Volume per atom and band gap of crystals that contain sulfur from calculation

Using CP2K with LDA, the volume per atom and band gap were calculated for 9 crystals that contain sulfur, and the table below presents them side by side. The mean atomic mass given in the table is not a result of the calculations but follows directly from the chemical formula.

```
crystal    structure  mean atomic mass (u)  volume per atom (Å³)  band gap (eV)
Cd4SeS3        P-43m                  78.1                  25.2            0.7
Sn2SeS        Pmn2_1                  87.1                  24.4            0.5
Zn2TeS          P3m1                  72.6                  22.9            0.2
AgGaS2        Pmn2_1                  60.4                  20.7            0.0
Hg4Se3S           Cm                 133.9                  27.3            0.0
VS2        CdI2 type                  38.4                  15.5            0.0
MoS2       CdI2 type                  53.4                  16.4            0.0
CdCoSb2S2         Pm                  79.8                  20.0            0.0
Hg6SeS5         P3m1                 120.2                  25.3            0.0
```

Crystals with a larger volume per atom tend to have a higher mean atomic mass as well, although this is a tendency rather than a strict rule. A counterexample is provided by Zn2TeS, whose volume per atom of 22.9 Å³ is larger than the 20.0 Å³ of CdCoSb2S2, while its mean atomic mass (72.6 u) is nevertheless lower than the 79.8 u of CdCoSb2S2. Of all the crystals in the table, Hg4Se3S has the largest volume per atom, at 27.3 Å³, whereas VS2 has the smallest volume per atom, at 15.5 Å³. Averaged over the 4 crystals that contain selenium, the volume per atom comes to 25.6 Å³. The remaining crystals give a mean of 19.1 Å³. Although Cd4SeS3 and Hg6SeS5 hardly differ in volume per atom (25.2 Å³ and 25.3 Å³), they are clearly apart in mean atomic mass, the values being 78.1 u for Cd4SeS3 and 120.2 u for Hg6SeS5.